Below you'll find 12 films with (110) faces with their work function and mean nearest-neighbour distance. These are calculated values. The method was PBEsol, run in the unnamed code.

```
crystal       crystal structure                    film  work function (eV)  mean nearest-neighbour distance (Å)
CuP2(110)                P2_1/c                   7.1 Å                4.65                                 2.23
W4Mo3(110)               I4/mmm                   6.7 Å                4.86                                 2.66
ZnInIr(110)                   –  9 Å, Zn at the surface                4.61                                 2.57
MnAlCo2(110)            Heusler                   4.0 Å                4.77                                 2.34
Na3Bi(110)                Fm-3m                  16.1 Å                3.33                                 3.20
NbP(110)                 I4_1md                   3.5 Å                4.34                                 2.44
In4Ni(110)                 Ccce                   8.2 Å                4.05                                 2.51
Li(110)                     bcc                   7.3 Å                3.35                                 2.90
TiN(110)              rock salt                  17.8 Å                3.19                                 2.06
Mo(110)                     bcc                  19.9 Å                4.68                                 2.68
TiAlRu2(110)             P4/mmm                   4.3 Å                4.65                                 2.52
Nb4WMo5(110)             P4/mmm                   6.8 Å                4.69                                 2.70
```

I see no clear relation between work function and mean nearest-neighbour distance in this table. The work function hardly differs between CuP2(110) and Nb4WMo5(110) (4.65 eV and 4.69 eV). The mean nearest-neighbour distance does: 2.23 Å for CuP2(110), 2.70 Å for Nb4WMo5(110).